Here are 17 films that contain aluminium. We calculated their minimum direct gap, electron affinity and ionisation energy with PBE, using GPAW. The structures weren't relaxed with the same method. That was done beforehand with PBEsol.

| crystal | crystal structure | film | minimum direct gap (eV) | electron affinity (eV) | ionisation energy (eV) |
|---|---|---|---|---|---|
| Al2GaAs2P(11-20) | P3m1 | 5.9 Å | 0.5 | 5.0 | 5.345 |
| AlGa2P3(100) | Imm2 | 5.8 Å | 0.7 | 5.0 | 5.448 |
| AlB3As2P2(010) | Cm | 6.8 Å | 0.7 | 4.8 | 5.163 |
| AlInAsP(010) | Pm | 6.1 Å | 0.5 | 4.7 | 5.174 |
| Al6SbAsP4(010) | Cm | 11.9 Å | 1.1 | 4.3 | 4.978 |
| Al2GaAsP2(010) | Imm2 | 11.7 Å | 1.6 | 4.3 | 5.322 |
| Al5As4P(010) | Cm | 8.0 Å | 1.4 | 4.3 | 5.440 |
| InAlN2(110) | I-42d | 8.3 Å | 1.0 | 4.3 | 5.222 |
| AlP(110) | zinc blende | 7.7 Å | 1.8 | 4.2 | 5.670 |
| Al4GaAs5(100) | I-4 | 9.0 Å | 0.6 | 4.2 | 4.788 |
| Al2SiGeO7(010) | Cm | 11.8 Å | 2.9 | 4.2 | 6.994 |
| AlGaIn2P4(010) | Cm | 4.0 Å | 2.1 | 3.6 | 5.587 |
| Al5GaSeC3S2(10-10) | – | 10 Å, Ga at the surface | 1.5 | 3.4 | 4.932 |
| SrAlGeH(11-20) | P3m1 | 8.5 Å | 0.9 | 3.4 | 3.954 |
| AlBN2(11-20) | R3m | 8.5 Å | 2.6 | 2.6 | 5.000 |
| LiAlO2(11-20) | R-3m | 5.6 Å | 3.5 | 2.4 | 5.880 |
| AlN(001) | rock salt | 22.2 Å | 3.3 | 1.3 | 4.651 |

- Mean minimum direct gap: 0.9 eV for the 7 crystals that contain arsenic, 2.0 eV for the others.
- The minimum direct gap and the electron affinity mostly pull in opposite directions. The crystals with the larger minimum direct gap tend to have the smaller electron affinity.
- The trend isn't perfect. Compare Al2GaAsP2(010) with SrAlGeH(11-20). Minimum direct gap: 1.6 eV and 0.9 eV. Electron affinity: 4.3 eV and 3.4 eV. So Al2GaAsP2(010) has the larger minimum direct gap, but its electron affinity is larger.